# Electron affinity, ionisation energy and band gap: results for films with (10-10) faces

The table below lists electron affinity, ionisation energy and band gap for 9 films with (10-10) faces, calculated with PBE+D3 in SIESTA 5.4.2. The calculations used structures previously relaxed with PBEsol.

```
crystal         crystal structure                     film  electron affinity (eV)  ionisation energy (eV)  band gap (eV)
SiC(10-10)               wurtzite          5.3 Å, H-capped                   1.655                     5.1           3.45
AlN(10-10)               wurtzite                   16.2 Å                   2.751                     5.6           2.86
Ga4BN5(10-10)                   –   14 Å, B at the surface                   3.917                     5.9           1.97
AlGa4N5(10-10)                  –  14 Å, Al at the surface                   3.547                     5.4           1.81
GaN(10-10)                      –  14 Å, Ga at the surface                   3.851                     5.6           1.76
AlInO3(10-10)            P6_3/mmc                    5.6 Å                   4.438                     6.0           1.56
GaP(10-10)               wurtzite                   10.0 Å                   3.628                     5.1           1.44
CdTe(10-10)                P3_121                   17.0 Å                   3.857                     4.7           0.80
Ga4InN5(10-10)                  –  14 Å, In at the surface                   3.944                     4.6           0.63
```

Electron affinity generally runs against band gap: crystals whose band gap is larger mostly have a smaller electron affinity. Ga4BN5(10-10) and GaP(10-10) do not fit this pattern. Band gap is larger for Ga4BN5(10-10) (1.97 eV against 1.44 eV), while its electron affinity is larger (3.917 eV against 3.628 eV).

Another exception: AlInO3(10-10) has a larger band gap than CdTe(10-10) (1.56 eV versus 0.80 eV), while its electron affinity is larger (4.438 eV versus 3.857 eV). Band gap is largest for SiC(10-10) (3.45 eV) and smallest for Ga4InN5(10-10) (0.63 eV).